### Calculated values of mean nearest-neighbour distance, band gap and density for crystals that contain fluorine

Using MS2 in VASP, we calculated the mean nearest-neighbour distance, band gap and density of 12 crystals that contain fluorine, which the table below summarizes. The mean atomic mass is not a calculated result but follows directly from the chemical formula.

```
crystal	mean atomic mass (u)	mean nearest-neighbour distance (Å)	band gap (eV)	density (g/cm³)
AgF (rock salt)	63.4	2.456	0.00	7.11
CdF2 (fluorite)	50.1	2.342	3.29	6.32
CsCdF3 (cubic perovskite)	60.5	2.431	3.63	5.55
ZnF2 (rutile)	34.5	2.027	3.63	4.91
SrF2 (fluorite)	41.9	2.514	7.25	4.26
RbF (rock salt)	52.2	2.830	6.13	3.83
Na2NiF6 (Fm-3m)	24.3	1.971	2.69	3.44
K2NiF6 (Fm-3m)	27.9	2.026	2.86	3.16
CsRbNa2Be2F8 (P3)	31.0	1.845	6.76	3.01
RbNaBeF4 (P6_3)	27.6	1.829	6.73	2.81
ScF3 (ReO3 type)	25.5	2.026	6.85	2.54
KF (rock salt)	29.0	2.672	6.55	2.53
```

The mean atomic mass mostly increases together with the mean nearest-neighbour distance. The trend does not hold for KF and CdF2. Although the mean nearest-neighbour distance of KF is larger (2.672 Å compared with 2.342 Å), its mean atomic mass is lower, at 29.0 u against 50.1 u. RbF has the largest mean nearest-neighbour distance in the table, and RbNaBeF4 has the smallest mean nearest-neighbour distance.